We calculated the lattice parameter a, formation energy and Poisson's ratio of 8 crystals with the Heusler structure that contain tungsten with PET-OMat-S, using UPET, and list them in the following table.

\begin{tabular}{lrrr}
\hline
crystal & a (Å) & formation energy (eV/atom) & Poisson's ratio \\
\hline
NbWMo2 & 6.403 & -0.0931 & 0.32 \\
V2ReW & 6.118 & -0.2431 & 0.33 \\
AlOs2W & 6.169 & -0.1422 & 0.39 \\
V2WMo & 6.155 & -0.0930 & 0.40 \\
AlNi2W & 5.906 & -0.1533 & 0.40 \\
TiV2W & 6.196 & -0.0027 & 0.41 \\
TaV2W & 6.248 & -0.0088 & 0.43 \\
NbV2W & 6.249 & 0.0014 & 0.44 \\
\hline
\end{tabular}

In most cases, the higher the Poisson's ratio, the higher the formation energy. AlNi2W runs against this trend: its Poisson's ratio is higher than that of NbWMo2 (0.40 against 0.32), yet its formation energy is lower (−0.1533 eV/atom against −0.0931 eV/atom). Values of formation energy range from −0.2431 eV/atom for V2ReW to 0.0014 eV/atom for NbV2W.